This table lists the elastic constant C44 and volume per atom of 10 crystals of three elements, as calculated with PBEsol in the unnamed code.

| crystal | structure | C44 (GPa) | volume per atom (Å³) |
|---|---|---|---|
| Li7TaO6 | R3 | 78 | 9.150 |
| Na3CrI6 | P-31c | 6 | 35.432 |
| TaNb2Mo3 | P4/mmm | 73 | 16.302 |
| ThRu3Si2 | P6/mmm | 105 | 16.088 |
| V2Ru3Ge2 | R3m | 73 | 14.264 |
| GaAlSb2 | R3m | 27 | 28.870 |
| SrGeF6 | Fm-3m | 7 | 18.541 |
| Mg2Pt3O8 | P6_3mc | 42 | 11.321 |
| Nb2GaC | P6_3/mmc | 145 | 14.175 |
| ZrCr2N3 | I4/mmm | 119 | 9.896 |

With 145 GPa, Nb2GaC has the highest elastic constant C44 listed, while Na3CrI6 has the lowest at 6 GPa. As a rule, a higher elastic constant C44 goes with a smaller volume per atom in this table, though not in every case. Not every pair follows this. For ThRu3Si2, the elastic constant C44 is higher than for Mg2Pt3O8 (105 GPa against 42 GPa), but the volume per atom is larger (16.088 Å³ against 11.321 Å³).